Oxygen vacancies: defect formation energy, maximum shift of a host atom and outward shift of the neighbours

For 9 oxygen vacancies, defect formation energy, maximum shift of a host atom and outward shift of the neighbours were computed at the SevenNet-0 level with SevenNet, as listed below.

```
crystal      crystal structure                                               defect  defect formation energy (eV)  max. shift of a host atom (Å)  mean outward shift of neighbours (Å)
ZrTi3O8                   C222            O vacancy (site 3 of 3), cell of 35 atoms                           4.4                            0.3                                 0.219
Mg4ZnO5                   C2/m           O vacancy (next to 6 Mg), cell of 29 atoms                           7.4                            0.0                                 0.028
Hf2CO                     R-3m                          O vacancy, cell of 27 atoms                           4.0                            0.2                                -0.065
TiO2                    P6_422                          O vacancy, cell of 26 atoms                           6.2                            0.4                                -0.074
ZnAl3GaCdO8                R3m  O vacancy (next to 3 Al and 1 Zn), cell of 27 atoms                           6.6                            0.5                                -0.050
Al2O3                     C2/m            O vacancy (site 2 of 3), cell of 29 atoms                           7.1                            0.2                                -0.089
TiO                       C2/m            O vacancy (site 1 of 3), cell of 29 atoms                           5.8                            0.2                                 0.150
CaIrO3                    Cmcm            O vacancy (4-fold site), cell of 29 atoms                           3.1                            0.1                                 0.060
Na5ReO6                   C2/m            O vacancy (site 2 of 2), cell of 35 atoms                           4.0                            0.3                                 0.257
```

No clear relation between maximum shift of a host atom and outward shift of the neighbours appears in this table. The maximum shift of a host atom ranges from 0.0 Å for the O vacancy in Mg4ZnO5 to 0.5 Å for the O vacancy in ZnAl3GaCdO8. Energies are given for neutral defects, with atoms exchanged with the pure elements.